Computed effective hole mass and minimum direct gap for a set of crystals of space group P4/mmm

The table below lists the effective hole mass and minimum direct gap of 13 crystals of space group P4/mmm, as calculated with mBJ in VASP. The structures used here were relaxed beforehand with r2SCAN, a separate method from the one used for the properties. The mean atomic mass listed here is derived from the formula, not computed by the workflow.

```
crystal     mean atomic mass (u)  hole mass (mₑ)  minimum direct gap (eV)
K2SnPbF6                      52            0.36                     3.18
Rb2SnPbF6                     61            0.37                     3.11
Cs2SnPbF6                     71            0.37                     2.87
ZrTiPb2O6                     65            0.56                     2.41
Ti3SnPb2O9                    55            0.59                     1.71
BaHf2PbO6                     80            0.68                     4.74
LaScAl2O6                     33            0.89                     2.80
Ca2TiSnO6                     34            1.42                     3.98
Sr2NbAlO6                     39            1.46                     1.88
BaSr2Hf3O9                    66            1.54                     5.55
Ba2ZrSnO6                     58            1.77                     4.00
Sr3HfSn2O9                    55            1.91                     4.10
Ba3TiSn2O9                    56            2.07                     2.78
```

In this table, effective hole mass and minimum direct gap show no clear relation to each other. Averaged over the 6 crystals that contain lead, the effective hole mass is 0.49 mₑ. For the rest of the table the mean is 1.58 mₑ.